Calculated volume per atom and Debye temperature of crystals of space group P4/mmm that contain silicon

We calculated the volume per atom and Debye temperature of 12 crystals of space group P4/mmm that contain silicon with PET-OMat-S, using UPET, and the results are listed below.

```
crystal,volume per atom (Å³),elastic Debye temperature (K)
FeSi2,12.52,676.5
La2ZnSiO6,11.55,518.1
CoRuSi2,11.76,508.8
Co2NiRuSi8,13.62,463.0
Ru2SiGe,13.31,449.2
FeNiSi4,13.02,424.2
NiRuSi4,14.29,405.6
CoIrSi4,14.22,371.6
HfCo2Si,12.94,357.1
Ta2SiN,14.05,350.8
HfTaSi2,18.02,283.0
Mn2HgSi,14.23,276.2
```

HfTaSi2 comes out on top in volume per atom, at 18.02 Å³, while La2ZnSiO6 sits at the bottom with 11.55 Å³. On the whole, a higher Debye temperature goes with a smaller volume per atom in this table. Expect some exceptions. An example that breaks the pattern: Co2NiRuSi8 (Debye temperature 463.0 K, volume per atom 13.62 Å³) and HfCo2Si (Debye temperature 357.1 K, volume per atom 12.94 Å³). Although the Debye temperature of Co2NiRuSi8 is higher, its volume per atom is larger. Likewise, NiRuSi4 and Ta2SiN do not follow the pattern. Although the Debye temperature of NiRuSi4 (405.6 K) is higher than that of Ta2SiN (350.8 K), the volume per atom of NiRuSi4 (14.29 Å³) is larger than that of Ta2SiN (14.05 Å³).